# Table of Fermi velocity and density of states near the Fermi level for crystals of two elements

We calculated the Fermi velocity and density of states near the Fermi level of 10 crystals of two elements with LDA, using Quantum ESPRESSO 7.5. The table collects the results. The crystal structures were relaxed beforehand with r2SCAN+D3(BJ), a different method from the one used here. Mean atomic mass is given for reference. It is determined by the formula, not computed.

```
crystal    structure  mean Fermi velocity (×10⁵ m/s)  mean atomic mass (u)  DOS within 0.2 eV of the Fermi level (states/eV per atom)
VTe2       CdI2 type                            2.52                102.05                                                       0.84
CuTe       NiAs type                            7.63                 95.57                                                       0.48
CuTe       rock salt                            9.45                 95.57                                                       0.51
LaCl            R-3m                            1.07                 87.18                                                       1.74
CuSe     zinc blende                            5.49                 71.26                                                       0.78
CuSe       rock salt                            8.54                 71.26                                                       0.50
NbS2       CdI2 type                            4.43                 52.34                                                       0.61
GaS        NiAs type                            7.64                 50.89                                                       0.29
Ca2N            R-3m                            4.54                 31.39                                                       0.30
CoO2       CdI2 type                            1.62                 30.31                                                       0.88
```

Crystals with a higher Fermi velocity mostly have a lower density of states near the Fermi level. Ca2N and CuTe (rock salt) are one counterexample. The Fermi velocity of CuTe (rock salt) (9.45 ×10⁵ m/s) is higher than that of Ca2N (4.54 ×10⁵ m/s), but the density of states near the Fermi level of CuTe (rock salt) (0.51 states/eV per atom) is higher than that of Ca2N (0.30 states/eV per atom).